# Computed band gaps, crystals of space group I4/mmm that contain nitrogen

For 10 crystals of space group I4/mmm that contain nitrogen, band gaps were calculated with HSE06, using the unnamed code. The results are collected below. The calculations start from structures that had already been relaxed with PBE. Unlike the other values, the mean atomic mass comes directly from the formula.

```json
[
  {"crystal": "Sc4AlN5", "mean atomic mass (u)": 27.7, "band gap (eV)": 1.1},
  {"crystal": "Sc3GaN4", "mean atomic mass (u)": 32.6, "band gap (eV)": 1.7},
  {"crystal": "YAl2GaN4", "mean atomic mass (u)": 33.6, "band gap (eV)": 2.7},
  {"crystal": "Sc3Ga2N5", "mean atomic mass (u)": 34.4, "band gap (eV)": 1.6},
  {"crystal": "YSc2GaN4", "mean atomic mass (u)": 38.1, "band gap (eV)": 1.6},
  {"crystal": "Sc3In2N5", "mean atomic mass (u)": 43.5, "band gap (eV)": 1.4},
  {"crystal": "Fe14CoNiN4", "mean atomic mass (u)": 47.8, "band gap (eV)": 0.0},
  {"crystal": "Nb4VN5", "mean atomic mass (u)": 49.3, "band gap (eV)": 0.0},
  {"crystal": "YAlIn2N4", "mean atomic mass (u)": 50.2, "band gap (eV)": 1.0},
  {"crystal": "TaNb4N5", "mean atomic mass (u)": 62.3, "band gap (eV)": 0.0}
]
```

A mean band gap of 1.9 eV holds for the 4 crystals that contain gallium. The rest average 0.6 eV. Crystals with larger band gaps mostly have lower mean atomic masses. Compare Sc3Ga2N5 and Sc4AlN5. With 1.6 eV, the band gap of Sc3Ga2N5 is larger than the 1.1 eV of Sc4AlN5, yet its mean atomic mass, 34.4 u, is higher than 27.7 u.